This covers 10 crystals that contain antimony. For each one the table gives volume per atom and density, calculated with PBE in the unnamed code.

```
crystal	structure	volume per atom (Å³)	density (g/cm³)
CoSbH4	Cmmm	11.0	4.6
Ge2Sb	P6/mmm	23.1	6.4
HgSb2	cubic Laves	29.6	8.3
Zr4Sb	P4/nbm	24.4	6.6
Bi3SbO3	P4mm	21.1	9.0
GeSb3O2	P4/mmm	22.9	5.7
MoSb2	Pn-3m	34.2	5.5
CaSb3	P6/mmm	28.8	5.8
SbC2	fluorite	13.6	6.0
MoSb	P2_13	18.9	9.6
```

For volume per atom, MoSb2 is at the top with 34.2 Å³. CoSbH4 is at the bottom with 11.0 Å³. I looked for a relation between density and volume per atom. In this table there isn't a clear one. To get the density, divide the mean atomic mass by the volume per atom. With u and Å³ the result times 1.6605 is in g/cm³.